For 9 point defects in crystals that contain tellurium, we calculated the outward shift of the neighbours and maximum shift of a host atom with MACE-MPA-0+D3(BJ) in MACE, and the results are collected in the table below.

| crystal | crystal structure | defect | mean outward shift of neighbours (Å) | max. shift of a host atom (Å) |
|---|---|---|---|---|
| Ga2In2TeSe3 | P3m1 | Te-on-Se antisite (site 3 of 3), cell of 32 atoms | 0.07 | 0.07 |
| Bi3SbTe6 | – | Sb-on-Bi antisite (site 1 of 3), sheet, cell of 20 atoms | -0.06 | 0.09 |
| Sb2Te3 | R-3m | Sb vacancy, cell of 34 atoms | -0.08 | 0.14 |
| Hf4TeSe7 | Pm | Se vacancy (site 6 of 7), cell of 23 atoms | 0.14 | 0.14 |
| Sb4Te5Se | Pm | Se-on-Sb antisite (site 2 of 4), cell of 30 atoms | 0.02 | 0.20 |
| Bi2Sb2Te3Se3 | – | Te vacancy (next to 3 Sb), sheet, cell of 19 atoms | -0.08 | 0.23 |
| Ga4TeSeS2 | P3m1 | Se vacancy, cell of 31 atoms | -0.26 | 0.27 |
| MgZn5Te6 | Cm | Zn vacancy (site 2 of 5), cell of 23 atoms | -0.22 | 0.28 |
| CdTe | zinc blende | Cd vacancy, cell of 31 atoms | -0.30 | 0.30 |

The Cd vacancy in CdTe shows the largest maximum shift of a host atom in the set, 0.30 Å, and the Te-on-Se antisite in Ga2In2TeSe3 the smallest, 0.07 Å. With few exceptions, the maximum shift of a host atom is smaller where the outward shift of the neighbours is larger. Exceptions do occur. The Se vacancy in Hf4TeSe7 has a larger outward shift of the neighbours than the Sb-on-Bi antisite in Bi3SbTe6 (0.14 Å against -0.06 Å), yet its maximum shift of a host atom is larger (0.14 Å against 0.09 Å).